The table lists the density of states near the Fermi level and maximum atomic spin moment of 9 point defects in crystals that contain platinum, calculated with PBE in GPAW 26.7.0. The crystal structures had been relaxed with PBEsol beforehand.

```
crystal      crystal structure    defect  DOS within 0.4 eV of the Fermi level (states/eV per atom)  max. spin moment of an atom (μB)
MnCoPd3Pt3               P-4m2  16.7% Cu                                                       1.06                               3.6
MnFe2Ni5Pt4               P4mm    20% Au                                                       0.91                               3.4
FeNiPdPt                  Pmmm    25% Co                                                       0.82                               3.0
FeNi2Pt                   Cmmm    25% Pd                                                       0.99                               2.9
Fe2Co2Ni7Pt               Pmm2  14.3% Cu                                                       0.99                               2.8
Co2NiPt                   P3m1    25% Fe                                                       0.94                               2.7
CoCuPt                    P3m1    25% Ru                                                       1.00                               1.8
Co3Cu3Pt2                P-4m2    25% Ag                                                       0.99                               1.7
Nb3Pt                    Pm-3n    25% Fe                                                       0.93                               1.2
```

The maximum atomic spin moment does not follow the density of states near the Fermi level in any evident way in this table. Highest value of maximum atomic spin moment: MnCoPd3Pt3 with 16.7% Cu, 3.6 μB. Lowest value: Nb3Pt with 25% Fe, 1.2 μB.